We calculated estimated Vickers hardness, elastic constant C44 and elastic constant C12 for 7 crystals that contain antimony with LDA in Quantum ESPRESSO, and the results are collected in the table below.

| crystal | estimated Vickers hardness (GPa) | C44 (GPa) | C12 (GPa) |
|---|---|---|---|
| B6Sb5P (P3m1) | 14.3 | 86 | 55.1 |
| BSb (zinc blende) | 13.6 | 109 | 65.6 |
| AlB2SbP2 (P3m1) | 11.8 | 67 | 54.8 |
| AlGa2SbP2 (P3m1) | 6.2 | 37 | 48.5 |
| Al2SbAs (R3m) | 5.2 | 31 | 40.3 |
| Al4Sb3As (P3m1) | 4.7 | 25 | 40.8 |
| AlSb (zinc blende) | 4.6 | 38 | 42.8 |

In most cases a higher estimated Vickers hardness goes along with a higher elastic constant C12. Al2SbAs goes against this: its estimated Vickers hardness is higher than that of AlSb (5.2 GPa against 4.6 GPa), yet its elastic constant C12 is lower (40.3 GPa against 42.8 GPa). Averaged over the 3 crystals that contain boron, the estimated Vickers hardness is 13.2 GPa. The others average 5.2 GPa.